For 10 point defects in crystals that contain aluminium I calculated the distance to the site's neighbours and change in volume per atom with PBE in VASP. The results are in the table that follows.

| crystal | crystal structure | defect | mean distance to neighbours (Å) | change in volume (%) |
|---|---|---|---|---|
| ZrAlN2 | P-3m1 | 5.56% C | 2.21 | 0.85 |
| AlGa3InAs5 | R3m | Fe-doped, cell of 30 atoms | 2.42 | −0.76 |
| Al3Ga3SbAs5 | P3m1 | 11.1% Si | 2.44 | 0.07 |
| Al4AsP3 | P-4m2 | Ge-doped, +1.5% biaxial strain in the (001) plane, cell of 32 atoms | 2.50 | 1.24 |
| BaAl2P2 | P6_3/mmc | As-doped, cell of 30 atoms | 2.56 | 0.77 |
| Hf2Al3Cu | R-3m | Pb-doped, cell of 24 atoms | 2.76 | 2.57 |
| Al4GaSb5 | R3m | Hg-doped, cell of 40 atoms | 2.81 | 0.69 |
| AlIn2SbP2 | I-4m2 | Pb-doped, cell of 30 atoms | 2.83 | 1.69 |
| Al13Os4 | C2/m | 7.69% Sn | 2.94 | 2.55 |
| Al | fcc | 6.25% Pb | 3.03 | 7.32 |

I see a tendency for the distance to the site's neighbours to follow the change in volume per atom: where the change in volume per atom is larger, the distance to the site's neighbours is mostly larger too. One exception is Ge-doped Al4AsP3: its change in volume per atom is larger than that of Hg-doped Al4GaSb5 (1.24 % against 0.69 %), yet its distance to the site's neighbours is smaller (2.50 Å against 2.81 Å).

ZrAlN2 with 5.56% C and Al3Ga3SbAs5 with 11.1% Si do not follow the tendency either. With 0.85 % against 0.07 %, ZrAlN2 with 5.56% C has the larger change in volume per atom, but its distance to the site's neighbours is smaller, at 2.21 Å compared with 2.44 Å for Al3Ga3SbAs5 with 11.1% Si. No crystal in the table exceeds Al with 6.25% Pb in change in volume per atom (7.32 %), and none falls below Fe-doped AlGa3InAs5 (−0.76 %).